## Effective electron mass and minimum direct gap for single layers

The following table gives effective electron mass and minimum direct gap for 10 single layers. These are calculated values, obtained with CP2K at the PBE level. The geometries used here are those obtained from an earlier relaxation with PBE+D3(BJ).

| crystal | electron mass (mₑ) | minimum direct gap (eV) |
|---|---|---|
| ZrHf3Se7S | 0.3 | 0.5 |
| ZrHf3Se4S4 | 0.4 | 0.7 |
| W2SeS3 | 0.4 | 1.9 |
| HfSn2Se6 | 0.4 | 0.9 |
| WMoO4 | 0.4 | 1.8 |
| WMoS4 | 0.4 | 1.8 |
| Ta2BiPS4O4 | 0.7 | 2.5 |
| Nb2O5 | 0.7 | 2.9 |
| HfPt2S6 | 0.8 | 1.4 |
| ZrMoTeO8 | 2.0 | 3.3 |

A larger effective electron mass tends to go with a larger minimum direct gap, although not in every case. This does not hold for every pair. HfPt2S6 has the larger effective electron mass (0.8 mₑ against 0.4 mₑ for W2SeS3), yet its minimum direct gap is smaller: 1.4 eV against 1.9 eV. For the 4 entries that contain hafnium, the mean minimum direct gap is 0.9 eV. The remaining entries have a mean of 2.4 eV. ZrMoTeO8 shows the largest minimum direct gap in the table, at 3.3 eV, whilst ZrHf3Se7S shows the smallest, at 0.5 eV.